# Distance to the site's neighbours and change in volume per atom of point defects in crystals that contain aluminium from calculation

The following table gives distance to the site's neighbours and change in volume per atom for 6 point defects in crystals that contain aluminium. The values were obtained with revPBE, as implemented in GPAW.

| crystal | crystal structure | defect | mean distance to neighbours (Å) | change in volume (%) |
|---|---|---|---|---|
| AlBN2 | P3m1 | 25% C, −1% biaxial strain in the (0001) plane | 1.821 | 2.866 |
| ScAl3N4 | Pm-3m | 25% O | 2.152 | 4.709 |
| Al3Ga2As3P2 | Cm | 25% S | 2.500 | 1.062 |
| Ti4AlN3 | P6_3/mmc | 16.7% As | 2.718 | 7.940 |
| TiAl | P4/mmm | 25% B | 2.773 | −8.625 |
| Al4CoCu2Ir | P4mm | 25% Ge | 2.795 | 4.422 |

The largest change in volume per atom belongs to Ti4AlN3 with 16.7% As (7.940 %). The smallest belongs to TiAl with 25% B (−8.625 %). For these crystals, the distance to the site's neighbours and the change in volume per atom appear unrelated. A mean change in volume per atom of 5.172 % is found for the 3 crystals that contain nitrogen, against −1.047 % for the remaining ones.